This entry holds the minimum direct gap and effective electron mass of 6 crystals that contain oxygen, as calculated with r2SCAN in the unnamed code. Structural relaxation was done beforehand with r2SCAN+D3(BJ). The mean atomic mass column comes from the formulas, not from the calculations.

```json
[
  {"crystal": "NbBr3O", "structure": "C2/m", "mean atomic mass (u)": 70, "minimum direct gap (eV)": 1.8, "electron mass (mₑ)": 2.07},
  {"crystal": "ZnSn3O4", "structure": "Pmm2", "mean atomic mass (u)": 61, "minimum direct gap (eV)": 1.9, "electron mass (mₑ)": 0.47},
  {"crystal": "MgSn3O4", "structure": "Pmm2", "mean atomic mass (u)": 56, "minimum direct gap (eV)": 2.2, "electron mass (mₑ)": 0.41},
  {"crystal": "TaBr3O", "structure": "C2/m", "mean atomic mass (u)": 87, "minimum direct gap (eV)": 2.3, "electron mass (mₑ)": 1.99},
  {"crystal": "NaHf2HO5", "structure": "Cm", "mean atomic mass (u)": 51, "minimum direct gap (eV)": 3.5, "electron mass (mₑ)": 0.64},
  {"crystal": "NaZr2HO5", "structure": "Cm", "mean atomic mass (u)": 32, "minimum direct gap (eV)": 3.8, "electron mass (mₑ)": 1.27}
]
```

The minimum direct gap is largest for NaZr2HO5, with 3.8 eV, and smallest for NbBr3O, with 1.8 eV. In most pairs of crystals, the one with the higher mean atomic mass has the smaller minimum direct gap. For TaBr3O and ZnSn3O4 the order is different: TaBr3O has the higher mean atomic mass (87 u versus 61 u), while its minimum direct gap (2.3 eV) is larger than that of ZnSn3O4 (1.9 eV).